Calculated minimum direct gaps of crystals that contain tin

For 10 crystals that contain tin, the table reports minimum direct gaps as obtained from calculations with HSE06@PBE. These calculations were carried out in GPAW. The atomic positions and cell shapes had been optimised with r2SCAN in advance. The mean atomic mass is included for reference. It is obtained from the formula rather than computed.

| crystal | mean atomic mass (u) | minimum direct gap (eV) |
|---|---|---|
| Si2GeSnO8 (Cmm2) | 31.29 | 4.469 |
| Mg2SiSnN4 (C2) | 31.43 | 3.547 |
| Si7Sn (P-4m2) | 39.41 | 0.861 |
| Si7Sn (I-42m) | 39.41 | 1.159 |
| GeSn3O8 (Immm) | 46.40 | 2.783 |
| SnO2 (P6_422) | 50.24 | 3.756 |
| GeSn2N4 (P2_1/m) | 52.30 | 1.811 |
| Na2SnAs2 (Ibam) | 62.91 | 1.365 |
| SiGeSnSe6 (Cc) | 77.03 | 2.095 |
| ZrSnPb2S6 (Cm) | 81.67 | 2.367 |

Within this table, the mean atomic mass and the minimum direct gap show no evident correlation. The 3 crystals that contain oxygen have a mean minimum direct gap of 3.669 eV. The remaining crystals average 1.886 eV.

The calculations do not establish that all of these crystals can be made. Several exist only as theoretical structures.